**Crystals that contain yttrium: density, formation energy and mean nearest-neighbour distance**

The table below lists the density, formation energy and mean nearest-neighbour distance of 13 crystals that contain yttrium, calculated with MACE-MPA-0 in MACE 0.3.16. The mean atomic mass follows from the formula alone and is not computed.

| crystal | structure | density (g/cm³) | formation energy (eV/atom) | mean atomic mass (u) | mean nearest-neighbour distance (Å) |
|---|---|---|---|---|---|
| Y2C3N6 | C2/m | 3.465 | -0.8819 | 27.08 | 1.43 |
| LaLu2YB16 | Pm | 6.102 | -0.5724 | 37.54 | 1.90 |
| LaYAl2O6 | R32 | 5.799 | -3.4416 | 37.78 | 2.00 |
| Y2ScGaN4 | R3m | 5.725 | -1.2893 | 43.56 | 2.31 |
| YGa2N3 | Cmcm | 6.263 | -0.4930 | 45.06 | 2.03 |
| LaYO3 | R-3c | 5.812 | -3.5636 | 55.16 | 2.27 |
| LaYBe3As4 | P-6m2 | 4.376 | -0.5711 | 61.62 | 2.37 |
| LuYO3 | Pnma | 7.608 | -3.7170 | 62.37 | 2.20 |
| Ce2LuYO6 | Pm | 7.376 | -3.5576 | 64.01 | 2.29 |
| YCu5 | P6/mmm | 7.422 | -0.1913 | 67.77 | 2.58 |
| YCd4SbS4 | P4/mmm | 5.088 | -0.6287 | 78.85 | 2.75 |
| Y2SbTe2S | P-3m1 | 5.872 | -1.0404 | 97.81 | 2.97 |
| YPt2Si2 | P4/nmm | 10.195 | -1.1011 | 107.05 | 2.58 |

The formation energy ranges from -3.7170 eV/atom for LuYO3 to -0.1913 eV/atom for YCu5. Knowing the density of a crystal in this table says little about its formation energy.